Crystals of space group P3m1 that contain lead: volume per atom and bulk modulus

For 10 crystals of space group P3m1 that contain lead I ran PET-MAD-S 1.6 calculations in UPET 0.3.1. The table gives the resulting volume per atom and bulk modulus.

| crystal | volume per atom (Å³) | bulk modulus (GPa) |
|---|---|---|
| Si5Ge6Pb | 22.9 | 69.76 |
| Si3Ge4Pb | 23.9 | 63.43 |
| SiGe2Pb | 26.4 | 55.81 |
| Ge11Pb | 24.5 | 55.30 |
| MgSnPbSe3 | 25.8 | 53.40 |
| SiGe3Pb2 | 28.4 | 51.44 |
| Si2Sn3Pb3 | 33.4 | 43.13 |
| Ge5Pb3 | 28.9 | 42.68 |
| Si3Sn4Pb9 | 35.6 | 38.13 |
| HgPbBi2 | 40.0 | 34.31 |

Of all entries, Si5Ge6Pb has the highest bulk modulus (69.76 GPa) and HgPbBi2 the lowest (34.31 GPa). Where the bulk modulus is higher, the volume per atom is mostly smaller. SiGe2Pb and Ge11Pb go against this. SiGe2Pb has the higher bulk modulus (55.81 GPa against 55.30 GPa), yet its volume per atom is larger: 26.4 Å³ against 24.5 Å³. Crystals that contain germanium (6 of them) show a mean bulk modulus of 56.40 GPa. The others show 42.24 GPa.